We calculated the shear modulus and longitudinal speed of sound for 9 crystals that contain zirconium using PBEsol in the unnamed plane-wave code, and the results are gathered in the table.

| crystal | structure | shear modulus (GPa) | longitudinal speed of sound (km/s) |
|---|---|---|---|
| ScZrN2 | Pmmn | 179.3 | 9.0 |
| Zr2VCN2 | P3m1 | 167.4 | 8.4 |
| Zr3MoSi2 | Fmm2 | 102.7 | 6.6 |
| ZrPtGe2 | P4/nmm | 78.9 | 4.9 |
| ZrAl2O5 | Cmcm | 78.3 | 8.0 |
| Zr3Al3Cu2Pd | P-62m | 73.3 | 6.0 |
| Zr3TiRe8 | P3m1 | 72.6 | 5.0 |
| MgZr2As3Cl | P4/mmm | 44.5 | 5.3 |
| ZrSe2 | P2_1/c | 28.1 | 3.8 |

As a rough rule in this set, the higher the shear modulus, the higher the longitudinal speed of sound, with some pairs breaking the pattern. The trend does not hold for ZrPtGe2 compared with Zr3Al3Cu2Pd. Although ZrPtGe2 has the higher shear modulus, 78.9 GPa against 73.3 GPa, its longitudinal speed of sound of 4.9 km/s is lower than the 6.0 km/s of Zr3Al3Cu2Pd. The highest longitudinal speed of sound in the table belongs to ScZrN2, at 9.0 km/s. At the other end, ZrSe2 has the lowest longitudinal speed of sound, at 3.8 km/s. The shear modulus barely separates ZrPtGe2 from ZrAl2O5, 78.9 GPa against 78.3 GPa, while the longitudinal speed of sound does: 4.9 km/s for ZrPtGe2 and 8.0 km/s for ZrAl2O5.